The elastic constant C33, lattice parameter a and elastic constant C13 of crystals of space group R3 that contain silicon from calculations

We use the unnamed code with PBE to calculate the elastic constant C33, lattice parameter a and elastic constant C13 of 11 crystals of space group R3 that contain silicon. The table shows the results.

```
crystal,C33 (GPa),a (Å),C13 (GPa)
Zn4SiGeSn2O12,274.85,5.1677,113.2
Zn2SiSnO6,176.10,5.1290,42.1
MgZnSi2O6,294.49,4.7917,68.0
Mg2TiSiO6,281.98,4.9623,78.0
Co3IrSi4,390.35,6.4032,155.5
Mg4Ti2SiGeO12,273.89,5.0113,79.8
Mg2SiGeO6,300.62,4.9022,70.4
Mg2SiSnO6,248.18,5.0865,65.1
Mg2ZrSiO6,213.85,5.1139,65.7
MgZnSiGeO6,273.58,4.9097,72.9
Mg2HfSiO6,225.01,5.1017,65.3
```

The highest elastic constant C33 we find is that of Co3IrSi4, 390.35 GPa, and the lowest elastic constant C33 is that of Zn2SiSnO6, 176.10 GPa. As a rule, the table shows a higher elastic constant C33 for crystals whose elastic constant C13 is higher. The trend breaks for Zn4SiGeSn2O12 and Mg2SiGeO6. Although the elastic constant C13 of Zn4SiGeSn2O12 is higher (113.2 GPa, compared with 70.4 GPa for Mg2SiGeO6), the elastic constant C33 of Zn4SiGeSn2O12 is lower (274.85 GPa, compared with 300.62 GPa). Averaged over the 3 crystals that contain tin, the elastic constant C33 is 233.04 GPa. For the remaining crystals, the mean is 281.72 GPa. Here only one element changes, each time to the one below it in the same group, and the elastic constant C33 goes up at some steps and down at others (Mg2TiSiO6 281.98 GPa, Mg2ZrSiO6 213.85 GPa, Mg2HfSiO6 225.01 GPa).

These calculations cannot tell whether every crystal here can actually be made. Some exist only on paper.